**Point defects in crystals that contain platinum: outward shift of the neighbours, maximum shift of a host atom and maximum atomic spin moment**

I calculated the outward shift of the neighbours, maximum shift of a host atom and maximum atomic spin moment of 6 point defects in crystals that contain platinum with PBE. The program used was the unnamed code. The results are collected in the table.

\begin{tabular}{lrrrrr}
\hline
crystal & crystal structure & defect & mean outward shift of neighbours (Å) & max. shift of a host atom (Å) & max. spin moment of an atom (μB) \\
\hline
FeCoNiPt & P4/mmm & Pt-on-Fe antisite, cell of 32 atoms & 0.038 & 0.08 & 3.0 \\
NiPt3 & Cu3Au type & Pt-on-Ni antisite, cell of 32 atoms & 0.036 & 0.04 & 0.9 \\
FePt3 & P4/mmm & Fe vacancy, cell of 31 atoms & -0.014 & 0.02 & 3.4 \\
Mn5Pt2Re & P4/mmm & Pt vacancy (next to 12 Mn), cell of 31 atoms & -0.020 & 0.06 & 3.2 \\
Ni2PdPt & Pmmm & Pt vacancy, cell of 31 atoms & -0.062 & 0.07 & 0.9 \\
Na2PtC2 & P-3m1 & C vacancy, cell of 29 atoms & -0.290 & 0.32 & 0.5 \\
\hline
\end{tabular}

- The C vacancy in Na2PtC2 has a maximum shift of a host atom of 0.32 Å. This is the largest maximum shift of a host atom in the table. The Fe vacancy in FePt3 has the smallest maximum shift of a host atom, at 0.02 Å.
- In most cases, a larger maximum atomic spin moment goes with a smaller maximum shift of a host atom.
- The trend does not hold for the Pt-on-Fe antisite in FeCoNiPt and the Pt-on-Ni antisite in NiPt3. The Pt-on-Fe antisite in FeCoNiPt has a maximum atomic spin moment of 3.0 μB, while the Pt-on-Ni antisite in NiPt3 has 0.9 μB. However, the Pt-on-Fe antisite in FeCoNiPt has a maximum shift of a host atom of 0.08 Å, which is larger than the 0.04 Å of the Pt-on-Ni antisite in NiPt3.